We calculated the Drude plasma energy and c-axis product of resistivity and mean free path of 6 crystals of space group P4/mmm with LDA (VWN), using FLEUR, and the results are given below. All structures had first been relaxed with PBEsol. The mean atomic mass followed directly from the chemical formula.

| crystal | Drude plasma energy (eV) | mean atomic mass (u) | c-axis product of resistivity and mean free path (×10⁻¹⁶ Ω m²) |
|---|---|---|---|
| PtIr | 8.68 | 193.7 | 3.564 |
| PdIr | 7.72 | 149.3 | 4.652 |
| CuIr | 7.54 | 127.9 | 5.425 |
| NiMo | 7.04 | 77.3 | 7.109 |
| LiMg | 6.98 | 15.6 | 9.661 |
| NiCu | 5.89 | 61.1 | 8.781 |

The order by mean atomic mass was the exact reverse of the order by c-axis product of resistivity and mean free path for every crystal in the table. Of all entries, the c-axis product of resistivity and mean free path was largest for LiMg (9.661 ×10⁻¹⁶ Ω m²) and smallest for PtIr (3.564 ×10⁻¹⁶ Ω m²). Averaged over the 3 crystals that contain iridium, the c-axis product of resistivity and mean free path was 4.547 ×10⁻¹⁶ Ω m², compared with 8.517 ×10⁻¹⁶ Ω m² for the others.